**Calculated densities of states near the Fermi level of crystals of four elements**

The table below lists the densities of states near the Fermi level of 10 crystals of four elements, calculated with vdW-DF-C09 in SIESTA 5.4.2. All structures had first been relaxed with a separate method, r2SCAN. You can get the mean atomic mass from the formula alone, without any calculation of the crystal.

| crystal | mean atomic mass (u) | DOS within 0.2 eV of the Fermi level (states/eV per atom) |
|---|---|---|
| Ti2FeNiO6 (R3) | 30.63 | 0.67 |
| Si2GeSnC2 (Cm) | 45.26 | 0.07 |
| Ba2ZrRuO6 (P4/mmm) | 56.29 | 0.43 |
| Zr2TiWSi4 (Pm) | 65.81 | 0.54 |
| TiPtSiGe (Pmn2_1) | 85.92 | 0.41 |
| Y4Sb2AsP (P2/m) | 88.13 | 0.15 |
| CoPtSiGe (Pmn2_1) | 88.68 | 0.24 |
| BiP3Te4Se2 (Imm2) | 97.02 | 0.50 |
| Ta2W2CN (P2/m) | 125.93 | 0.44 |
| TaNbRu3W (P4mm) | 126.82 | 0.86 |

Among these crystals, Si2GeSnC2 has the lowest density of states near the Fermi level (0.07 states/eV per atom) and TaNbRu3W the highest (0.86 states/eV per atom). In this table, mean atomic mass and density of states near the Fermi level show no clear relation. Take the 3 crystals that contain germanium. Their mean density of states near the Fermi level is 0.24 states/eV per atom, against 0.51 states/eV per atom for the others.